## Overview of maximum lasting d-shell moment and maximum instantaneous d-shell moment in crystals that contain copper

For this table we calculated the maximum lasting d-shell moment and maximum instantaneous d-shell moment of 7 crystals that contain copper, using PBEsol+DMFT as implemented in w2dynamics. Before these calculations, the crystal structures had been relaxed with r2SCAN. The calculations assume a paramagnet at 600 K. The mean atomic mass column needs no calculation of its own, since the formula fixes it.

| crystal | structure | max. lasting moment of a d shell (μB) | mean atomic mass (u) | max. instantaneous moment of a d shell (μB) |
|---|---|---|---|---|
| CuS | P6_3mc | 0.03 | 48 | 0.56 |
| Ca2CuO3 | Immm | 0.75 | 32 | 0.91 |
| SrCu2O3 | Cmmm | 0.80 | 44 | 0.92 |
| CaCu2O3 | Pmmn | 0.82 | 36 | 0.93 |
| Ta2CuO6 | P4_2/mnm | 0.91 | 58 | 0.97 |
| ZnCuO2 | P3m1 | 0.95 | 40 | 0.98 |
| Nb2Cu3O8 | P-1 | 0.93 | 39 | 0.98 |

On the whole, maximum lasting d-shell moment and maximum instantaneous d-shell moment rise together here: a larger maximum lasting d-shell moment usually comes with a larger maximum instantaneous d-shell moment.